Each row is one of 7 crystals that contain scandium. The columns give the density of states near the Fermi level and formation energy. These are calculated values, obtained with r2SCAN in VASP.

```
crystal    structure  DOS within 0.2 eV of the Fermi level (states/eV per atom)  formation energy (eV/atom)
KScNb2O6        Amm2                                                       0.33                       −2.82
ScAs        P6_3/mmc                                                       0.05                       −1.40
Sc2BiP      P6_3/mmc                                                       0.42                       −1.25
ScNbCS           R3m                                                       0.27                       −1.25
YScSb         P4/nmm                                                       0.81                       −1.02
YSc3N          Pm-3m                                                       1.73                       −0.58
Sc3Zn     Cu3Au type                                                       1.25                       −0.12
```

Among these crystals, the density of states near the Fermi level of YSc3N is highest, at 1.73 states/eV per atom. The density of states near the Fermi level of ScAs is lowest, at 0.05 states/eV per atom. As a rule of thumb, a higher formation energy comes with a higher density of states near the Fermi level in this table. Some crystals do not follow it. The trend does not hold for ScAs and KScNb2O6. Formation energy: −1.40 eV/atom for ScAs, −2.82 eV/atom for KScNb2O6. Density of states near the Fermi level: 0.05 states/eV per atom for ScAs, 0.33 states/eV per atom for KScNb2O6. So ScAs has the higher formation energy, but its density of states near the Fermi level is lower.